Calculated with PBEsol in VASP 6.6.1, the density, formation energy and mean nearest-neighbour distance of 8 crystals that contain lead are collected in the table below.

```
crystal,density (g/cm³),formation energy (eV/atom),mean nearest-neighbour distance (Å)
SiGePb2O8 (Pm),7.91,-1.459,1.930
HfSnPb2O6 (Fm-3m),9.81,-2.067,2.213
Zn2GePbP4 (I-4),5.15,-0.079,2.379
Li3Pb (Fm-3m),5.25,-0.352,2.862
Pb5Se4S (R-3m),8.26,-0.542,3.022
Pb2TeS (P3m1),7.97,-0.388,3.030
Pb3Te2Se (C2/c),8.33,-0.416,3.115
Sn2PbTe3 (P-3m1),7.18,-0.317,3.159
```

The highest formation energy in the table belongs to Zn2GePbP4, at −0.079 eV/atom, and the lowest to HfSnPb2O6, at −2.067 eV/atom. As the formation energy increases, the density mostly decreases. Pb3Te2Se and SiGePb2O8 run against this tendency: Pb3Te2Se has the higher formation energy (−0.416 eV/atom against −1.459 eV/atom), yet its density is higher, 8.33 g/cm³ against 7.91 g/cm³.